The defect formation energy, maximum shift of a host atom and outward shift of the neighbours of 12 point defects in crystals that contain aluminium were calculated with MACE-MPA-0, using MACE 0.3.16, and are collected in the table.

```
crystal,crystal structure,defect,defect formation energy (eV),max. shift of a host atom (Å),mean outward shift of neighbours (Å)
TaNbAl6,P4/mmm,"Nb vacancy, cell of 31 atoms",2.863,0.13,-0.028
TiNb2Al9,C2/m,"Nb vacancy, cell of 35 atoms",2.519,0.21,-0.035
AlGaIn2P4,Cm,"P vacancy (site 7 of 8), cell of 31 atoms",1.796,0.57,-0.293
BaAlAgH6,F-43m,"Ag vacancy, cell of 35 atoms",-0.885,0.13,0.096
GaAlAs2,Cm,"As vacancy (site 2 of 6), cell of 35 atoms",3.331,0.58,-0.340
Al2AsP,Cm,"As vacancy, −3.6% biaxial strain in the (11-20) plane, cell of 35 atoms",2.489,0.55,-0.394
ScAlCu2O4,P2/m,"Sc-on-Cu antisite (6-fold site), cell of 32 atoms",-2.683,0.12,0.094
Be2Al3GaO8,Pm,"Al vacancy (site 1 of 3), cell of 41 atoms",11.588,0.32,0.148
AlGa2N3,Cm,"Ga vacancy (site 4 of 4), cell of 23 atoms",6.949,0.20,0.174
Al2GaIn2As5,R3m,"As vacancy (next to 3 Al and 1 In), cell of 29 atoms",2.861,1.00,-0.352
Al5CuMo2,P4/mmm,"Al-on-Mo antisite (next to 12 Al), cell of 32 atoms",1.309,0.20,0.028
AlIn5As6,P3m1,"As vacancy (site 3 of 6), cell of 35 atoms",2.787,1.04,-0.329
```

Among the entries, the largest maximum shift of a host atom belongs to the As vacancy in AlIn5As6, at 1.04 Å, and the smallest to the Sc-on-Cu antisite in ScAlCu2O4, at 0.12 Å. In most cases, the maximum shift of a host atom is smaller where the outward shift of the neighbours is larger. The Al vacancy in Be2Al3GaO8 and the Nb vacancy in TaNbAl6 run counter to this trend. The outward shift of the neighbours is 0.148 Å for the Al vacancy in Be2Al3GaO8 and -0.028 Å for the Nb vacancy in TaNbAl6, whereas the maximum shift of a host atom is 0.32 Å and 0.13 Å, so that the maximum shift of a host atom of the Al vacancy in Be2Al3GaO8 is larger despite its larger outward shift of the neighbours. The mean maximum shift of a host atom is 0.87 Å among the 3 crystals that contain indium and 0.27 Å among the remainder.

The defects are neutral, and their energies refer to atoms exchanged with the pure elements.